## Table of mean nearest-neighbour distance and formation energy for crystals that contain calcium

The following 9 crystals that contain calcium are shown with mean nearest-neighbour distance and formation energy. The calculations used PET-OMat-S and were run in UPET.

```
crystal     structure  mean nearest-neighbour distance (Å)  formation energy (eV/atom)
CaHgGeSe3         P-6                                 2.64                      −0.587
Ca3SiGe5           R3                                 2.69                      −0.453
CaBi2            Cmcm                                 3.32                      −0.511
CaZn2        P6_3/mmc                                 2.93                      −0.277
Ca2AlCd2As        P-6                                 2.92                      −0.499
CaSi6N8          Imm2                                 1.77                      −1.140
Ca3CdI2N2        Cmm2                                 2.46                      −0.843
CaBe2P2         P-3m1                                 2.36                      −0.751
Ca2CuS3           P-6                                 2.39                      −1.097
```

Most pairs of crystals follow one pattern. The one with the higher formation energy also has the larger mean nearest-neighbour distance. One exception is Ca3SiGe5 against CaBi2. Ca3SiGe5 has the higher formation energy (−0.453 eV/atom against −0.511 eV/atom), but its mean nearest-neighbour distance is smaller: 2.69 Å against 3.32 Å. The mean nearest-neighbour distance ranges from 1.77 Å for CaSi6N8 to 3.32 Å for CaBi2.